We calculated the density, minimum direct gap and mean nearest-neighbour distance of 8 crystals of space group R-3m with BLYP+D3(BJ), using SIESTA, and collect the results here.

| crystal | density (g/cm³) | minimum direct gap (eV) | mean nearest-neighbour distance (Å) |
|---|---|---|---|
| Mg2PI | 3.7 | 1.4 | 2.72 |
| Ba2PI | 4.5 | 1.6 | 3.31 |
| Sr2PI | 4.1 | 1.8 | 3.12 |
| Ca2PI | 3.5 | 1.9 | 2.94 |
| LiN3 | 1.9 | 3.7 | 1.46 |
| NaN3 | 1.9 | 4.1 | 1.53 |
| KN3 | 1.7 | 4.3 | 1.61 |
| MgCl2 | 2.4 | 5.6 | 2.52 |

The density and the mean nearest-neighbour distance tend to move in the same direction here, so crystals with a higher density generally have a larger mean nearest-neighbour distance. The trend does not hold for LiN3 and KN3. With 1.9 g/cm³ against 1.7 g/cm³, LiN3 has the higher density, and still its mean nearest-neighbour distance, at 1.46 Å, is smaller than that of KN3, at 1.61 Å.